**Electron affinity and minimum direct gap of films that contain antimony**

The table below gives the electron affinity and minimum direct gap for 7 films that contain antimony. All numbers come from rVV10 calculations run in VASP. The atomic positions and cells were relaxed with PBEsol beforehand.

| crystal | crystal structure | film | electron affinity (eV) | minimum direct gap (eV) |
|---|---|---|---|---|
| In3Sb2P(10-10) | – | 12 Å, P at the surface | 4.672 | 0.31 |
| CoSbS(100) | Pmn2_1 | 3.6 Å | 4.622 | 0.31 |
| In3Sb2As(10-10) | – | 12 Å, As at the surface | 4.424 | 0.43 |
| InSb(10-10) | – | 12 Å, Sb at the surface | 4.117 | 0.49 |
| In2SbP(11-20) | – | 9 Å, Sb at the surface | 4.090 | 0.83 |
| In4BiSbP2(11-20) | – | 9 Å, Bi at the surface | 3.920 | 0.77 |
| In3BiSb2(10-10) | – | 12 Å, Bi at the surface | 3.904 | 0.29 |

The minimum direct gap does not show a clear connection to the electron affinity here. In3Sb2P(10-10) has an electron affinity of 4.672 eV. This is the largest electron affinity in the table. In3BiSb2(10-10) has the smallest electron affinity, at 3.904 eV.